Calculations with PBEsol in VASP 6.6.1 give the maximum shift of a host atom and outward shift of the neighbours of the 11 point defects in crystals that contain tantalum shown in the table.

```
crystal	crystal structure	defect	max. shift of a host atom (Å)	mean outward shift of neighbours (Å)
TaN	WC type	Ta vacancy, cell of 35 atoms	0.15	0.101
Sc2Ta2Al3	P6/mmm	Al-on-Sc antisite, cell of 28 atoms	0.06	-0.003
TaWMo2	Heusler	Ta vacancy, cell of 31 atoms	0.05	-0.048
Ta2O5	Cmmm	Ta vacancy, cell of 27 atoms	1.29	-0.089
TiTaAl6	Cmmm	Al vacancy (site 1 of 3), cell of 31 atoms	0.05	-0.018
TaVN2	P-6	V vacancy (site 3 of 3), cell of 35 atoms	0.11	0.087
LaYTa2O8	P2	Y-on-Ta antisite (site 2 of 2), cell of 24 atoms	0.31	0.196
TiTaAl12Mo2	I4/mmm	Mo vacancy, cell of 31 atoms	0.11	-0.030
TaMoN2	P-3m1	N vacancy, cell of 35 atoms	0.02	0.016
TaNbN	P3m1	Nb-on-Ta antisite, cell of 27 atoms	0.02	0.021
TiTaNbN3	P-6	Ta-on-Ti antisite, cell of 36 atoms	0.03	0.011
```

The Ta vacancy in Ta2O5 has the smallest outward shift of the neighbours (-0.089 Å), and the Y-on-Ta antisite in LaYTa2O8 the largest (0.196 Å). The maximum shift of a host atom of these crystals shows no clear dependence on their outward shift of the neighbours.